Crystals with the Heusler structure compared by maximum atomic spin moment and volume per atom

We calculated the maximum atomic spin moment and volume per atom for 17 crystals with the Heusler structure, using LDA in VASP, and collected the results in the table that follows.

```
crystal  max. spin moment of an atom (μB)  volume per atom (Å³)
MnAlNi2                              2.99                11.233
MnCo2Ge                              2.88                11.023
TiMnCo2                              2.77                11.429
MnNi2Sn                              3.19                12.795
Co2RuSi                              1.09                11.245
AlFe2Mo                              0.39                11.822
MnCrGe2                              1.41                12.229
CrCo2Ge                              2.01                11.011
AlFeCo2                              2.55                10.774
TiCo2Sn                              0.76                13.102
CrCo2Si                              1.93                10.520
VCo2Si                               0.73                10.688
CoAg2Sn                              0.99                15.749
MnAlFe2                              1.96                10.643
AlFe2Re                              0.77                11.745
Al2CoPt                              0.60                12.629
MnCrGa2                              2.06                12.343
```

If you try to line up the volumes per atom against the maximum atomic spin moments, no clear pattern comes out for these crystals.